For 19 crystals that contain gold, the formation energy, density and mean nearest-neighbour distance were obtained from MACE-MPA-0 calculations carried out in MACE, and the results are compiled below.

```
crystal,formation energy (eV/atom),density (g/cm³),mean nearest-neighbour distance (Å)
AuHO2 (Pmn2_1),-0.43,9.4,1.403
Na12CuAgAu2O8 (Amm2),-1.18,3.7,2.147
Na6AgAuO4 (Cmmm),-1.16,3.8,2.177
NaAuO2 (P-3m1),-0.54,7.7,2.322
Au2PbP2 (Cmcm),-0.16,10.1,2.425
MnAuP (P-62m),0.06,9.6,2.516
Al7GaAu4 (R3m),-0.41,7.8,2.621
NdAuIrSi3 (P-6m2),-0.42,9.7,2.637
In3Ni5AgAu7 (Amm2),0.00,13.3,2.675
NiAuSnBi (P3m1),-0.14,11.1,2.689
Ni3Au3Sn2 (Pmm2),-0.01,12.7,2.696
AlAu (R-3m),-0.29,10.6,2.723
FeAu (R-3m),0.26,13.7,2.763
La3Au3As4 (I-43d),-0.93,8.9,2.841
In3Au8Bi (P-6m2),-0.06,14.3,2.841
MgAu2 (cubic Laves),-0.29,11.6,2.928
AuSn2Pb2 (Ccc2),-0.05,10.0,2.937
Au5Sn (R32),-0.03,16.1,2.958
Th2Au (I4/mcm),-0.43,13.0,3.144
```

A broad positive correlation between density and formation energy is observed, with a higher density mostly going together with a higher formation energy. An exception is provided by Th2Au and MnAuP: Th2Au has the higher density (13.0 g/cm³ against 9.6 g/cm³), yet its formation energy is lower (-0.43 eV/atom against 0.06 eV/atom). When the crystals are divided according to whether they contain sodium, mean densities of 5.1 g/cm³ (for the 3 that do) and 11.4 g/cm³ (for the others) are obtained.